### Lithium vacancies: defect formation energy and outward shift of the neighbours

The defect formation energy and outward shift of the neighbours given here for 12 lithium vacancies come from PET-OMat-S+D3(BJ) calculations in UPET.

```
crystal   crystal structure                                                                 defect  defect formation energy (eV)  mean outward shift of neighbours (Å)
LiH2BrO                Cmcm                             Li vacancy (2-fold site), cell of 39 atoms                         3.520                                 0.145
Li7NbO6                  R3                             Li vacancy (site 2 of 3), cell of 27 atoms                         3.866                                 0.131
Li7SbO6                  R3                             Li vacancy (site 3 of 3), cell of 27 atoms                         4.029                                 0.120
LiNbO3                  R3c                                           Li vacancy, cell of 39 atoms                         4.671                                 0.106
LiTaO3                  R3c                                           Li vacancy, cell of 39 atoms                         4.436                                 0.096
Li5BrCl4             I4/mmm                            Li vacancy (next to 6 Cl), cell of 49 atoms                         2.969                                 0.072
Li2S                   Immm  Li vacancy, +3.6% biaxial strain in the (110) plane, cell of 23 atoms                         3.280                                 0.067
SrLiTiH6              F-43m                                           Li vacancy, cell of 35 atoms                         2.486                                 0.043
Li4CdP2                R-3m                             Li vacancy (6-fold site), cell of 27 atoms                         2.266                                −0.064
LiH2N                   I-4                            Li vacancy (14-fold site), cell of 31 atoms                         3.210                                −0.176
LiAlS2                 P3m1                                           Li vacancy, cell of 35 atoms                         3.349                                −0.195
LiInTe2               I-42d                                           Li vacancy, cell of 31 atoms                         2.257                                −0.235
```

The outward shift of the neighbours mostly follows the defect formation energy, being larger in crystals whose defect formation energy is higher. The Li vacancy in LiNbO3 and the Li vacancy in LiH2BrO run against the tendency. The Li vacancy in LiNbO3 has the higher defect formation energy, 4.671 eV against 3.520 eV, yet the smaller outward shift of the neighbours, 0.106 Å against 0.145 Å. The Li vacancy in LiAlS2 is also an exception: its defect formation energy is higher than that of the Li vacancy in Li5BrCl4 (3.349 eV against 2.969 eV), yet its outward shift of the neighbours, −0.195 Å, is smaller than the 0.072 Å of the Li vacancy in Li5BrCl4. The Li vacancy in Li4CdP2 and the Li vacancy in LiInTe2 are close in defect formation energy, at 2.266 eV and 2.257 eV, yet far apart in outward shift of the neighbours, at −0.064 Å and −0.235 Å.